Using Quantum ESPRESSO 7.5 with PBEsol, we computed the maximum zone-centre phonon frequency without LO shift and minimum optical phonon frequency of 10 crystals of space group R3m, and the table reports the results. The mean atomic mass needs no calculation, since it follows from the chemical formula alone.

| crystal | mean atomic mass (u) | max. phonon at Γ, no LO shift (cm⁻¹) | min. optical phonon at Γ (cm⁻¹) |
|---|---|---|---|
| Hg2TeSe | 152 | 159.53 | 19.2 |
| GaInP2 | 62 | 352.52 | 62.2 |
| KNO3 | 20 | 1364.88 | 95.8 |
| GaInN2 | 53 | 648.88 | 102.5 |
| AlTlAsP | 84 | 408.98 | 48.0 |
| GaInAs2 | 84 | 247.02 | 46.8 |
| Y2ScInN4 | 49 | 586.94 | 91.2 |
| InBPN | 43 | 953.54 | 140.3 |
| Sr2ClF3 | 45 | 330.57 | 67.3 |
| MgSc2O4 | 25 | 649.96 | 109.7 |

The minimum optical phonon frequency and the maximum zone-centre phonon frequency without LO shift broadly rise together: a higher minimum optical phonon frequency usually goes with a higher maximum zone-centre phonon frequency without LO shift. An example that departs from the trend is Sr2ClF3. Its minimum optical phonon frequency of 67.3 cm⁻¹ lies above the 48.0 cm⁻¹ of AlTlAsP, yet its maximum zone-centre phonon frequency without LO shift is lower: 330.57 cm⁻¹ against 408.98 cm⁻¹.